Calculated values only: minimum direct gap, ionisation energy and electron affinity of 13 films that contain magnesium, obtained with VASP at the HSE06 level. The crystal structures were relaxed beforehand with PBE.

```
crystal             crystal structure                     film  minimum direct gap (eV)  ionisation energy (eV)  electron affinity (eV)
SrMgTeSe(11-20)                   R3m                    6.5 Å                      2.5                     4.8                    2.27
BaSrMg4N4(110)                      –  11 Å, Sr at the surface                      0.5                     3.5                    3.00
MgZrN2(11-20)                    R-3m                    4.8 Å                      0.9                     3.9                    3.14
MgAl2N2(11-20)                   R-3m                    4.5 Å                      0.9                     4.1                    3.21
MgZn2Te3(11-20)                  P3m1                    8.9 Å                      2.8                     6.0                    3.22
BaCaMg4N4(110)                      –  11 Å, Ca at the surface                      0.6                     3.8                    3.25
Mg2ZnCdO4(010)                     Cm                    5.1 Å                      3.2                     6.6                    3.41
MgTe(10-10)                         –   7 Å, Te at the surface                      2.6                     6.1                    3.93
CaMgAl4Si4(11-20)                   –   8 Å, Mg at the surface                      0.7                     4.5                    4.01
MgZn2CdO4(11-20)                 P3m1                    8.4 Å                      2.7                     6.8                    4.09
MgSnAs2(110)                    I-42d                    8.7 Å                      1.7                     5.6                    4.11
Mg2Sn2BiAs3(11-20)                  –   9 Å, Bi at the surface                      0.8                     5.1                    4.28
MgTe2(111)                       Pa-3                   12.3 Å                      1.4                     6.1                    4.68
```

- Of all entries, Mg2ZnCdO4(010) has the largest minimum direct gap (3.2 eV) and BaSrMg4N4(110) the smallest (0.5 eV).
- Sorting by ionisation energy puts the crystals roughly, but not strictly, in order of rising minimum direct gap.
- Compare CaMgAl4Si4(11-20) with MgZrN2(11-20). The ionisation energy of CaMgAl4Si4(11-20) is 4.5 eV, that of MgZrN2(11-20) 3.9 eV, and yet the minimum direct gap of CaMgAl4Si4(11-20) (0.7 eV) is smaller than that of MgZrN2(11-20) (0.9 eV).
- Compare MgTe2(111) with SrMgTeSe(11-20) as well. The ionisation energy of MgTe2(111) is higher (6.1 eV vs 4.8 eV), while the minimum direct gap of MgTe2(111) is smaller (1.4 eV vs 2.5 eV).
- With ionisation energies of 6.0 eV and 6.1 eV, MgZn2Te3(11-20) and MgTe2(111) are close, but their minimum direct gaps of 2.8 eV and 1.4 eV are not.
- Mean minimum direct gap: 2.9 eV for the 3 crystals that contain zinc, 1.3 eV for all others.